Crystals of space group Cmmm that contain oxygen: volume per atom and band gap

The table lists the volume per atom and band gap of 6 crystals of space group Cmmm that contain oxygen, calculated with RPBE in SIESTA. The mean atomic mass is not a calculated result. It follows from the formula. Densities from RPBE are usually slightly too low, since its volumes are usually slightly larger than measured.

```
crystal     volume per atom (Å³)  band gap (eV)  mean atomic mass (u)
VCrO4                      9.988          0.000                 27.82
Ti3SiO8                   10.174          1.525                 24.97
NbCrO4                    11.224          0.000                 34.82
TaCrO4                    11.249          0.000                 49.49
Ta2O5                     14.295          2.076                 63.13
Sr3ZrHf2O9                14.662          3.505                 57.00
```

VCrO4 and Ti3SiO8 have nearly the same volume per atom (9.988 Å³ and 10.174 Å³), but their band gap differs clearly: 0.000 eV against 1.525 eV. Where the volume per atom is larger, the band gap tends to be larger as well. Compare TaCrO4 and Ti3SiO8: TaCrO4 has the larger volume per atom (11.249 Å³, 10.174 Å³), but the smaller band gap (0.000 eV, 1.525 eV). Averaged over the 3 crystals that contain chromium, the band gap is 0.000 eV, against 2.369 eV for the others.